This entry collects electron affinity, band gap and mean nearest-neighbour distance of 7 films that contain tellurium. We calculated everything with r2SCAN, using VASP.

```
crystal           crystal structure    film  electron affinity (eV)  band gap (eV)  mean nearest-neighbour distance (Å)
MgPb2Te2Se(110)                I4mm  12.6 Å                    3.69           0.92                                 2.86
Mg2Cd3Te5(11-20)                R3m   9.2 Å                    3.52           2.26                                 2.77
Cs2Te3(110)                  Cmc2_1  13.7 Å                    3.07           1.03                                 3.20
Cd4Te2SeS(11-20)                R3m  11.0 Å                    4.09           1.58                                 2.65
K2Te(111)              antifluorite  19.0 Å                    1.11           2.54                                 3.53
Ca2TeSe(11-20)                  R3m   7.1 Å                    2.39           2.67                                 2.83
MgTe2(110)                     Pa-3  12.4 Å                    3.83           1.21                                 2.81
```

K2Te(111) comes out with the largest mean nearest-neighbour distance, 3.53 Å. The smallest mean nearest-neighbour distance belongs to Cd4Te2SeS(11-20), at 2.65 Å. On the whole, crystals with a larger electron affinity have a smaller mean nearest-neighbour distance, though not every pair follows this. Compare MgPb2Te2Se(110) with Mg2Cd3Te5(11-20): electron affinity is 3.69 eV and 3.52 eV, mean nearest-neighbour distance is 2.86 Å and 2.77 Å. So MgPb2Te2Se(110) has the larger electron affinity but the larger mean nearest-neighbour distance.